**Calculated band gap, density and mean nearest-neighbour distance for crystals of three elements**

This memo covers 6 crystals of three elements. For each one the table gives band gap, density and mean nearest-neighbour distance, as calculated with PBE0 in the unnamed plane-wave code.

| crystal | band gap (eV) | density (g/cm³) | mean nearest-neighbour distance (Å) |
|---|---|---|---|
| Hf3TiO8 (Immm) | 5.08 | 8.204 | 2.0105 |
| Ga3AlN4 (R3m) | 4.16 | 5.453 | 1.9218 |
| HfTi3O8 (Immm) | 4.35 | 5.738 | 1.9533 |
| TiSnO4 (I-4m2) | 4.78 | 5.103 | 1.9777 |
| HfTiO4 (I4_1md) | 4.80 | 7.032 | 1.9611 |
| TaVO5 (P-1) | 4.04 | 6.646 | 1.7756 |

The largest mean nearest-neighbour distance in the table belongs to Hf3TiO8, at 2.0105 Å, and the smallest to TaVO5, at 1.7756 Å. In most cases a larger mean nearest-neighbour distance goes along with a larger band gap. TiSnO4 goes against this: its mean nearest-neighbour distance is larger than that of HfTiO4 (1.9777 Å against 1.9611 Å), yet its band gap is smaller (4.78 eV against 4.80 eV).